### The maximum zone-centre phonon frequency without LO shift and bulk modulus of crystals that contain vanadium

The table lists the maximum zone-centre phonon frequency without LO shift and bulk modulus of 9 crystals that contain vanadium, calculated with PBEsol in the unnamed code.

```
crystal         max. phonon at Γ, no LO shift (cm⁻¹)  bulk modulus (GPa)
VMo3N4 (P-6m2)                                595.88              373.64
Ta2VCN2 (Pm)                                  747.19              293.29
HfTaVN3 (P-6)                                 714.19              279.23
V2CN (P-6m2)                                  708.87              273.40
VPO4 (Cmmm)                                   859.59              263.70
VCo2 (Immm)                                   273.49              240.56
VW2Si6 (Fmmm)                                 443.04              216.39
NbV3 (P4/mmm)                                 268.84              187.37
Nb2V (I4/mmm)                                 205.25              183.43
```

A higher maximum zone-centre phonon frequency without LO shift mostly goes with a higher bulk modulus. Compared with VMo3N4, VPO4 has a higher maximum zone-centre phonon frequency without LO shift, 859.59 cm⁻¹ against 595.88 cm⁻¹, and nevertheless a lower bulk modulus, 263.70 GPa against 373.64 GPa.